The table below lists the densities of states near the Fermi level of 10 crystals that contain germanium, calculated at the PBEsol level with SIESTA. The crystal structures were relaxed beforehand with PBE. The mean atomic mass is derived from the formula, not from the calculations.

```json
[
  {"crystal": "ZnGeP2 (R3m)", "DOS within 0.2 eV of the Fermi level (states/eV per atom)": 0.1, "mean atomic mass (u)": 50},
  {"crystal": "Ni2SiGe (Pmc2_1)", "DOS within 0.2 eV of the Fermi level (states/eV per atom)": 0.3, "mean atomic mass (u)": 55},
  {"crystal": "Ni2SiGe (Pmn2_1)", "DOS within 0.2 eV of the Fermi level (states/eV per atom)": 0.3, "mean atomic mass (u)": 55},
  {"crystal": "Mn3FeGe4 (R3)", "DOS within 0.2 eV of the Fermi level (states/eV per atom)": 0.5, "mean atomic mass (u)": 64},
  {"crystal": "Ge5As3 (Pm-3m)", "DOS within 0.2 eV of the Fermi level (states/eV per atom)": 0.5, "mean atomic mass (u)": 73},
  {"crystal": "Ba3Al3SiGe2 (R32)", "DOS within 0.2 eV of the Fermi level (states/eV per atom)": 0.6, "mean atomic mass (u)": 74},
  {"crystal": "Pd2SiGe (Pmn2_1)", "DOS within 0.2 eV of the Fermi level (states/eV per atom)": 0.3, "mean atomic mass (u)": 78},
  {"crystal": "SiGe2Pb (R3m)", "DOS within 0.2 eV of the Fermi level (states/eV per atom)": 0.1, "mean atomic mass (u)": 95},
  {"crystal": "Pt2SiGe (Pmn2_1)", "DOS within 0.2 eV of the Fermi level (states/eV per atom)": 0.2, "mean atomic mass (u)": 123},
  {"crystal": "HfPtGe2 (Pmn2_1)", "DOS within 0.2 eV of the Fermi level (states/eV per atom)": 0.4, "mean atomic mass (u)": 130}
]
```

No clear trend links density of states near the Fermi level with mean atomic mass across these crystals.